# Crystals that contain nickel: calculated volume per atom and density

Gathered in the table are 14 crystals that contain nickel, together with their volume per atom and density as calculated with VASP using MS-B86bl. The column of mean atomic masses derives from the formulas and not from the calculations.

<table>
<tr><th>crystal</th><th>volume per atom (Å³)</th><th>mean atomic mass (u)</th><th>density (g/cm³)</th></tr>
<tr><td>Al2Ni (P-62m)</td><td>13.373</td><td>38</td><td>4.66</td></tr>
<tr><td>Co2Ni2RuSi10 (R3m)</td><td>13.199</td><td>41</td><td>5.18</td></tr>
<tr><td>NiPd3Si8 (Pm-3m)</td><td>15.278</td><td>50</td><td>5.46</td></tr>
<tr><td>CoNi2PdSi4 (Pm)</td><td>12.464</td><td>49</td><td>6.58</td></tr>
<tr><td>Ni2BC (C2/m)</td><td>8.127</td><td>35</td><td>7.16</td></tr>
<tr><td>NiC (Cmcm)</td><td>8.168</td><td>35</td><td>7.19</td></tr>
<tr><td>Ni2BC (Amm2)</td><td>8.017</td><td>35</td><td>7.26</td></tr>
<tr><td>ZrNiGe (P6_3mc)</td><td>15.765</td><td>74</td><td>7.81</td></tr>
<tr><td>ZrZnNi4 (F-43m)</td><td>12.621</td><td>65</td><td>8.58</td></tr>
<tr><td>NbNiGe (P6_3mc)</td><td>14.285</td><td>75</td><td>8.69</td></tr>
<tr><td>ZrNi4Cu (F-43m)</td><td>12.338</td><td>65</td><td>8.74</td></tr>
<tr><td>ZrNi4Sn (F-43m)</td><td>13.465</td><td>74</td><td>9.14</td></tr>
<tr><td>HfNiGe (P6_3mc)</td><td>15.318</td><td>103</td><td>11.20</td></tr>
<tr><td>NiAu (R-3m)</td><td>14.258</td><td>128</td><td>14.89</td></tr>
</table>

The volume per atom spans the range from 8.017 Å³ for Ni2BC (Amm2) to 15.765 Å³ for ZrNiGe. The data suggest that the mean atomic mass is generally higher in crystals whose volume per atom is larger. One pair that goes against it is Al2Ni and ZrNi4Cu. Although Al2Ni has the larger volume per atom, 13.373 Å³ compared with 12.338 Å³, its mean atomic mass of 38 u is lower than the 65 u of ZrNi4Cu. Although the volumes per atom of NiPd3Si8 (15.278 Å³) and HfNiGe (15.318 Å³) are almost equal, their mean atomic masses differ markedly, at 50 u and 103 u. For the 3 crystals that contain carbon, the mean volume per atom comes to 8.104 Å³, and for the remaining crystals to 13.851 Å³.